I've put the density of states near the Fermi level, maximum atomic spin moment and volume per atom of 14 crystals of space group P6/mmm into the table below. The figures come from PBEsol calculations run in VASP 6.6.1.

```
crystal,DOS within 0.2 eV of the Fermi level (states/eV per atom),max. spin moment of an atom (μB),volume per atom (Å³)
FeSn,0.886,1.78,17.12
LuCo5,1.551,1.48,12.83
FePb,0.777,2.29,19.14
GdCu5,0.587,6.82,14.45
FeGe,0.779,1.35,13.79
YCo5,1.573,1.46,13.11
LaRu3Pb2,1.132,0.21,20.57
LaMn2Ni3,0.811,3.07,14.66
ErGa2,1.825,2.48,19.43
FeSi,0.714,1.14,12.62
ErPt5,1.413,2.54,17.72
Li3LaMn2,0.929,3.45,18.68
GdRh5,1.246,6.79,16.43
PrNi2Si3,1.494,1.82,14.18
```

I can't see any clear relation between density of states near the Fermi level and volume per atom in this table. Although FePb and FeGe share nearly the same density of states near the Fermi level, 0.777 states/eV per atom against 0.779 states/eV per atom, the volume per atom of FePb is 19.14 Å³ and that of FeGe is 13.79 Å³, a clear difference.